We calculated the Young's modulus, maximum zone-centre phonon frequency without LO shift and minimum optical phonon frequency for 8 crystals of space group P2_1, using MACE-MPA-0 in MACE, and collected the results in the table that follows.

| crystal | Young's modulus (GPa) | max. phonon at Γ, no LO shift (cm⁻¹) | min. optical phonon at Γ (cm⁻¹) |
|---|---|---|---|
| HfNbNO3 | 207.48 | 708.86 | 94.5 |
| Ru2SiPb | 143.12 | 375.45 | 79.1 |
| CoPdGe2 | 94.91 | 244.47 | 70.5 |
| Ru2SiGe | 246.94 | 409.18 | 122.1 |
| SiCO4 | 102.94 | 1208.50 | 31.6 |
| Ru2SiSn | 204.74 | 354.72 | 106.2 |
| VFeSi2 | 203.68 | 435.64 | 135.6 |
| ZrNbNO3 | 213.37 | 709.72 | 116.3 |

Ru2SiGe comes out with the highest Young's modulus in the table, 246.94 GPa, while CoPdGe2 has the lowest, 94.91 GPa. There is a tendency here: where the Young's modulus is higher, the minimum optical phonon frequency is usually higher too. An exception is HfNbNO3: its Young's modulus is higher than that of VFeSi2 (207.48 GPa against 203.68 GPa), yet its minimum optical phonon frequency is lower (94.5 cm⁻¹ against 135.6 cm⁻¹). In Ru2SiGe 246.94 GPa, Ru2SiSn 204.74 GPa, Ru2SiPb 143.12 GPa, one element steps down its group while the rest stay put, and each step lowers the Young's modulus.